# A table of density, effective electron mass, minimum direct gap and effective hole mass for crystals of space group Pmn2_1 that contain selenium

Here we have 7 crystals of space group Pmn2_1 that contain selenium. For each one the table gives the density, effective electron mass, minimum direct gap and effective hole mass. These are calculated values, from PBE+D3(BJ) runs in VASP.

```
crystal	density (g/cm³)	electron mass (mₑ)	minimum direct gap (eV)	hole mass (mₑ)
CdSe4S	4.11	0.89	0.59	0.4
In4Se3S	5.26	0.09	0.47	0.2
GaInSe2	5.31	0.09	0.47	0.1
Sb4Se5S	5.83	0.38	0.84	1.0
BiSbSe2I2	6.56	0.26	1.39	0.7
Bi2Se2ICl	6.84	0.31	1.61	0.7
WMoTe2SeS	8.34	0.42	0.74	1.1
```

Which crystal has the highest density? It is WMoTe2SeS, at 8.34 g/cm³. The lowest belongs to CdSe4S, at 4.11 g/cm³. The effective hole mass and the density tend to rise together in this table. A crystal with a larger effective hole mass will most often have a higher density. A few may break the pattern. The trend does not hold for every pair. Compare CdSe4S with GaInSe2. The effective hole mass of CdSe4S is 0.4 mₑ, that of GaInSe2 is 0.1 mₑ. But the density of CdSe4S is lower, at 4.11 g/cm³ against 5.31 g/cm³.

Keep in mind that not every crystal here has been made. Some exist only on paper, and the calculations cannot tell which.